Crystals of space group R-3m compared by mean nearest-neighbour distances

Calculated with PET-OMat-S in UPET, the mean nearest-neighbour distances of 11 crystals of space group R-3m are collected in the table below. No calculation is behind the mean atomic mass. It is fixed by the formula.

```
crystal      mean atomic mass (u)  mean nearest-neighbour distance (Å)
B6O                         11.55                                1.583
LiNiO2                      24.41                                2.026
NaNdS2                      57.84                                2.884
Y2C                         63.27                                2.480
KBiO2                       70.02                                2.543
TaNb4P5                     70.74                                2.513
Cu5Ir                       84.99                                2.416
Cs4NbBiBr12                 99.58                                2.937
CdPb3S4                    107.78                                2.916
Pb2Se3S                    113.90                                2.802
K2PbBi3                    152.06                                3.564
```

Crystals with a higher mean atomic mass mostly have a larger mean nearest-neighbour distance as well, though not in every case. Compare Cu5Ir with NaNdS2. The mean atomic mass of Cu5Ir is higher (84.99 u against 57.84 u), yet its mean nearest-neighbour distance (2.416 Å) is smaller than that of NaNdS2 (2.884 Å). Of all entries, K2PbBi3 has the largest mean nearest-neighbour distance at 3.564 Å, while B6O has the smallest at 1.583 Å.